## Films that contain selenium: minimum direct gap and ionisation energy

The table lists the minimum direct gap and ionisation energy of 10 films that contain selenium, calculated with HISS in the unnamed plane-wave code. All structures used here had previously been relaxed with HSE06.

```json
[
  {"crystal": "CuBSe2(110)", "crystal structure": "I-42d", "film": "7.4 Å", "minimum direct gap (eV)": 2.7, "ionisation energy (eV)": 6.2},
  {"crystal": "ZnSe(11-20)", "crystal structure": "R3m", "film": "6.0 Å", "minimum direct gap (eV)": 3.5, "ionisation energy (eV)": 6.7},
  {"crystal": "Zn2Cd2SeS3(11-20)", "crystal structure": "R3m", "film": "6.0 Å", "minimum direct gap (eV)": 3.3, "ionisation energy (eV)": 6.8},
  {"crystal": "ZnInAsSe(11-20)", "crystal structure": "R3m", "film": "16.7 Å", "minimum direct gap (eV)": 1.8, "ionisation energy (eV)": 5.8},
  {"crystal": "Cd3Hg2SeS4(100)", "crystal structure": "I-4m2", "film": "8.3 Å", "minimum direct gap (eV)": 2.1, "ionisation energy (eV)": 6.4},
  {"crystal": "Ag2SeO4(001)", "crystal structure": "Fddd", "film": "9.4 Å", "minimum direct gap (eV)": 3.5, "ionisation energy (eV)": 8.1},
  {"crystal": "Ba2HfSe4(100)", "crystal structure": "I4/mmm", "film": "10.2 Å", "minimum direct gap (eV)": 2.5, "ionisation energy (eV)": 5.2},
  {"crystal": "Cd2SeS(110)", "crystal structure": "I-42d", "film": "8.4 Å", "minimum direct gap (eV)": 2.8, "ionisation energy (eV)": 6.8},
  {"crystal": "Zn3Hg2Se5(100)", "crystal structure": "Imm2", "film": "6.2 Å", "minimum direct gap (eV)": 2.5, "ionisation energy (eV)": 6.4},
  {"crystal": "Ag2SiSe3(100)", "crystal structure": "Cmc2_1", "film": "6.0 Å", "minimum direct gap (eV)": 3.0, "ionisation energy (eV)": 6.3}
]
```

The minimum direct gap and the ionisation energy tend to increase together: crystals with a larger minimum direct gap mostly have a higher ionisation energy. One exception is CuBSe2(110). Its minimum direct gap is larger than that of Cd3Hg2SeS4(100) (2.7 eV against 2.1 eV), but its ionisation energy, 6.2 eV, is lower than that of Cd3Hg2SeS4(100), 6.4 eV.